Computed density of states near the Fermi level, outward shift of the neighbours and maximum shift of a host atom of point defects in crystals that contain oxygen

11 point defects in crystals that contain oxygen, each with its density of states near the Fermi level, outward shift of the neighbours and maximum shift of a host atom. The numbers come from my r2SCAN calculations in the unnamed code.

```
crystal      crystal structure                                                               defect  DOS within 0.4 eV of the Fermi level (states/eV per atom)  mean outward shift of neighbours (Å)  max. shift of a host atom (Å)
Ag2GeO3                   Pmmn                                         Ge vacancy, cell of 23 atoms                                                       0.39                                 0.384                           0.53
BaIr2O6                  P-31m                                         Ir vacancy, cell of 26 atoms                                                       0.56                                 0.346                           0.44
Sr3NbAl2O9               P-3m1                                  Sr-on-Al antisite, cell of 45 atoms                                                       0.36                                 0.260                           0.57
SrW4O12                  Im-3m                                          W vacancy, cell of 33 atoms                                                       0.33                                 0.116                           0.35
Ba2ScPbO6                Fm-3m                                         Ba vacancy, cell of 29 atoms                                                       0.90                                 0.098                           0.15
BaNb2PbO6               P4/mmm                                         Pb vacancy, cell of 39 atoms                                                       0.25                                 0.053                           0.07
Ti6NO2                   P-31m                                          O vacancy, cell of 26 atoms                                                       0.62                                 0.035                           0.04
Ti5Ge3O               P6_3/mcm                                          O vacancy, cell of 35 atoms                                                       0.56                                 0.034                           0.08
CsO2                    I4/mmm  Cs vacancy, −2% biaxial strain in the (001) plane, cell of 23 atoms                                                       1.57                                 0.022                           0.14
ZnCuO2                    P3m1                    Zn-on-Cu antisite (site 3 of 3), cell of 48 atoms                                                       0.66                                 0.017                           0.05
CaMn2Si4O12                 C2                            O vacancy (site 3 of 6), cell of 37 atoms                                                       0.05                                −0.078                           0.13
```

The density of states near the Fermi level does not track the maximum shift of a host atom here, as far as I can see. Of all entries, the Cs vacancy in CsO2 has the highest density of states near the Fermi level (1.57 states/eV per atom) and the O vacancy in CaMn2Si4O12 the lowest (0.05 states/eV per atom).